**Point defects in crystals that contain tungsten: substitution energy and density of states near the Fermi level**

We calculated the substitution energy and density of states near the Fermi level of 10 point defects in crystals that contain tungsten with PBE, using GPAW 26.7.0. The results are given in the table.

```
crystal    crystal structure                                                               defect  substitution energy (eV)  DOS within 0.4 eV of the Fermi level (states/eV per atom)
ZrHfW4                 F-43m                                           Ti-doped, cell of 24 atoms                       0.7                                                        0.5
WSi2C3                  P3m1                                           As-doped, cell of 48 atoms                       2.8                                                        0.3
Al5CuW2                 Cmmm  Ni-doped, +1.6% biaxial strain in the (110) plane, cell of 32 atoms                       0.0                                                        0.3
Ti3WC4                  R-3m                                           Mg-doped, cell of 32 atoms                       3.8                                                        0.3
WSiGe                   I4mm                                           Hf-doped, cell of 27 atoms                      -0.5                                                        0.3
NbWSi4                  C2/m                                           Re-doped, cell of 36 atoms                       0.3                                                        0.2
W3MoSi7Ge               Amm2                                           Hf-doped, cell of 24 atoms                       0.2                                                        0.2
Al10WMo                 P312                                           Pb-doped, cell of 36 atoms                       2.5                                                        0.2
WMoSi4                P4/mmm                                           Nb-doped, cell of 24 atoms                      -0.4                                                        0.2
WC                   WC type   Se-doped, −3% biaxial strain in the (0001) plane, cell of 36 atoms                       4.8                                                        0.1
```

The substitution energy shows no clear trend with the density of states near the Fermi level.

All defects are neutral, and their energies refer to exchange of atoms with the pure elements.